# Poisson's ratio, elastic constant C13 and minimum optical phonon frequency of crystals that contain lanthanum

We consider 12 crystals that contain lanthanum. Their Poisson's ratio, elastic constant C13 and minimum optical phonon frequency were calculated with the chgnet package at the CHGNet 0.3.0 level and are listed below.

| crystal | structure | Poisson's ratio | C13 (GPa) | min. optical phonon at Γ (cm⁻¹) |
|---|---|---|---|---|
| LaFe2BiO6 | R3 | 0.3028 | 52.36 | 73.9 |
| KLaSn2O6 | P4/mmm | 0.3059 | 92.48 | −108.6 |
| La2ScFeO6 | P4/mmm | 0.3234 | 105.28 | −264.1 |
| K2La2V3O10 | I4/mmm | 0.3254 | 50.13 | 30.7 |
| La2TiFeO6 | P4/mmm | 0.3408 | 110.46 | −226.8 |
| La2TiNiO6 | P4/mmm | 0.3553 | 105.80 | −27.4 |
| LaScRuBiO6 | R3 | 0.3838 | 97.13 | 79.9 |
| LaHf2CuO6 | P4/mmm | 0.3862 | 131.80 | −130.7 |
| La2CdNiO6 | R-3 | 0.3875 | 91.35 | 84.5 |
| LaPrV2O6 | P4/mmm | 0.3929 | 137.52 | −127.3 |
| La2TiBiO6 | R3 | 0.4071 | 55.52 | 83.7 |
| La2O3 | P-3m1 | 0.4277 | 84.46 | 66.0 |

The highest elastic constant C13 is found for LaPrV2O6 and the lowest for K2La2V3O10. On the whole, the crystals with the higher elastic constant C13 are those with the lower minimum optical phonon frequency. La2CdNiO6 and K2La2V3O10 form an exception: with elastic constant C13 values of 91.35 GPa and 50.13 GPa, the minimum optical phonon frequency of La2CdNiO6 (84.5 cm⁻¹) is higher than that of K2La2V3O10 (30.7 cm⁻¹). For the 3 crystals that contain bismuth, the elastic constant C13 averages 68.34 GPa, against 101.03 GPa for the other crystals. Although the elastic constant C13 is almost equal for La2ScFeO6 (105.28 GPa) and La2TiNiO6 (105.80 GPa), the minimum optical phonon frequency differs markedly, at −264.1 cm⁻¹ against −27.4 cm⁻¹.

Imaginary phonon frequencies are reported in the table as negative values. Any such value shows that the structure is not stable in this form. Whether all of these crystals can actually be made is not shown by calculations of this kind, and some of them exist only on paper.